### Data set: minimum direct gaps of crystals that contain oxygen

The data set covers 7 crystals that contain oxygen. Their minimum direct gaps are computed values, from r2SCAN calculations run in GPAW. Before these calculations, all geometries had been optimised using PBE. Unlike the other columns, the mean atomic mass comes straight from the composition and involves no calculation of the crystal.

| crystal | structure | mean atomic mass (u) | minimum direct gap (eV) |
|---|---|---|---|
| Si2GeCO8 | P3 | 22.4 | 4.771 |
| Mg4ZnO5 | I4/m | 24.3 | 4.457 |
| Li2TaVO6 | P4/m | 34.2 | 1.268 |
| GeSnO4 | Pmn2_1 | 42.6 | 1.293 |
| CaTi2PbO6 | P4/mmm | 43.9 | 2.429 |
| ScAlBi2O6 | P4/mmm | 58.6 | 1.569 |
| LaLuTa2O8 | P2 | 67.0 | 4.611 |

There is no discernible trend connecting mean atomic mass with minimum direct gap in this set. Si2GeCO8 has the largest minimum direct gap of all entries, at 4.771 eV. At the other end is Li2TaVO6, with 1.268 eV.